### Point defects in crystals that contain gallium: calculated outward shift of the neighbours and maximum shift of a host atom

The following table contains calculated outward shift of the neighbours and maximum shift of a host atom for 7 point defects in crystals that contain gallium. All calculations used PBEsol and were run in the unnamed plane-wave code.

```json
[
  {"crystal": "Ga2InP3", "crystal structure": "P6_3mc", "defect": "Ga-on-P antisite (next to 4 Ga), cell of 36 atoms", "mean outward shift of neighbours (Å)": 0.06, "max. shift of a host atom (Å)": 0.079},
  {"crystal": "Mg2Ga3Ru", "crystal structure": "R-3m", "defect": "Ga-on-Ru antisite, cell of 24 atoms", "mean outward shift of neighbours (Å)": 0.02, "max. shift of a host atom (Å)": 0.066},
  {"crystal": "Al5GaAs3P3", "crystal structure": "P3m1", "defect": "Ga-on-Al antisite (site 3 of 5), cell of 48 atoms", "mean outward shift of neighbours (Å)": 0.00, "max. shift of a host atom (Å)": 0.006},
  {"crystal": "GaInN2", "crystal structure": "P-4m2", "defect": "N vacancy, −0.5% biaxial strain in the (001) plane, cell of 31 atoms", "mean outward shift of neighbours (Å)": -0.01, "max. shift of a host atom (Å)": 0.211},
  {"crystal": "GaSb", "crystal structure": "zinc blende", "defect": "Ga-on-Sb antisite, cell of 32 atoms", "mean outward shift of neighbours (Å)": -0.18, "max. shift of a host atom (Å)": 0.185},
  {"crystal": "Al2Ga3InAs4P2", "crystal structure": "P1", "defect": "Al vacancy (site 1 of 4), cell of 23 atoms", "mean outward shift of neighbours (Å)": -0.27, "max. shift of a host atom (Å)": 0.527},
  {"crystal": "GaIn2As2P", "crystal structure": "Cm", "defect": "In vacancy (next to 3 As and 1 P), cell of 35 atoms", "mean outward shift of neighbours (Å)": -0.33, "max. shift of a host atom (Å)": 0.410}
]
```

The outward shift of the neighbours and the maximum shift of a host atom are inversely correlated in this set: a larger outward shift of the neighbours is mostly accompanied by a smaller maximum shift of a host atom. The trend does not hold for the Ga-on-P antisite in Ga2InP3 and the Ga-on-Al antisite in Al5GaAs3P3. The outward shift of the neighbours is larger for the Ga-on-P antisite in Ga2InP3 (0.06 Å) than for the Ga-on-Al antisite in Al5GaAs3P3 (0.00 Å), but the maximum shift of a host atom of the Ga-on-P antisite in Ga2InP3, 0.079 Å, is larger than the 0.006 Å of the Ga-on-Al antisite in Al5GaAs3P3. A mean outward shift of the neighbours of -0.20 Å is found for the 3 crystals that contain arsenic, and a mean of -0.03 Å for all others.